Calculations with r2SCAN+SOC in VASP gave the band gap, density and volume per atom shown below for 15 crystals that contain oxygen.

| crystal | structure | band gap (eV) | density (g/cm³) | volume per atom (Å³) |
|---|---|---|---|---|
| Sr3CdO4 | Pm-3m | 1.1 | 5.622 | 16.2 |
| TiO2 | fluorite | 1.5 | 4.794 | 9.2 |
| TiGeO3 | P4mm | 1.9 | 4.455 | 12.6 |
| PbTiO3 | cubic perovskite | 1.9 | 8.305 | 12.1 |
| PbTiO3 | P4mm | 2.1 | 7.718 | 13.0 |
| BaTiO3 | P4mm | 2.2 | 5.988 | 12.9 |
| GaInO3 | R32 | 2.3 | 6.887 | 11.2 |
| CaTiO3 | P4mm | 2.5 | 3.869 | 11.7 |
| HfPbO3 | cubic perovskite | 2.6 | 10.367 | 13.9 |
| Sr3MgO4 | Pm-3m | 2.7 | 4.633 | 15.7 |
| BaSr3O4 | Pm-3m | 2.8 | 5.249 | 18.4 |
| ZrO2 | fluorite | 3.9 | 6.206 | 11.0 |
| MgO | wurtzite | 4.2 | 2.851 | 11.7 |
| HfO2 | fluorite | 4.3 | 10.967 | 10.6 |
| NaCNO | R3m | 5.0 | 1.951 | 13.8 |

The extremes of band gap are 5.0 eV for NaCNO and 1.1 eV for Sr3CdO4. For these crystals, the band gap is not a useful indicator of the density. The 6 crystals that contain titanium have a mean band gap of 2.0 eV. The others average 3.2 eV. The band gap increases steadily down the group in the series TiO2 1.5 eV, ZrO2 3.9 eV, HfO2 4.3 eV.